# Films with (11-20) faces and their calculated ionisation energy and minimum direct gap

The following values are calculated, not measured: ionisation energy and minimum direct gap for 8 films with (11-20) faces, obtained with PBE+D3(BJ) in VASP 6.6.1. Before these calculations, the structures were relaxed with a different method, PBEsol.

\begin{tabular}{lrrrr}
\hline
crystal & crystal structure & film & ionisation energy (eV) & minimum direct gap (eV) \\
\hline
Zn2SeS(11-20) & R3m & 7.8 Å & 5.837 & 2.24 \\
CsKBr2(11-20) & P-3m1 & 7.1 Å & 5.405 & 3.86 \\
Hg2AsI(11-20) & R3m & 9.0 Å & 5.193 & 1.39 \\
GaInAs2(11-20) & R3m & 8.3 Å & 4.928 & 1.04 \\
NaBiS2(11-20) & R-3m & 12.0 Å & 4.766 & 1.69 \\
SnGeSiC(11-20) & P3m1 & 3.7 Å & 4.754 & 0.77 \\
GaInSbAs(11-20) & R3m & 6.5 Å & 4.721 & 0.50 \\
BaSrPI(11-20) & R3m & 6.9 Å & 3.048 & 0.79 \\
\hline
\end{tabular}

On the whole, the ionisation energy follows the minimum direct gap: where the minimum direct gap is larger, the ionisation energy is usually higher too. An exception is CsKBr2(11-20): its minimum direct gap (3.86 eV) is larger than that of Zn2SeS(11-20) (2.24 eV), yet its ionisation energy (5.405 eV) is lower than that of Zn2SeS(11-20) (5.837 eV). The highest ionisation energy in the table belongs to Zn2SeS(11-20) (5.837 eV), and the lowest to BaSrPI(11-20) (3.048 eV).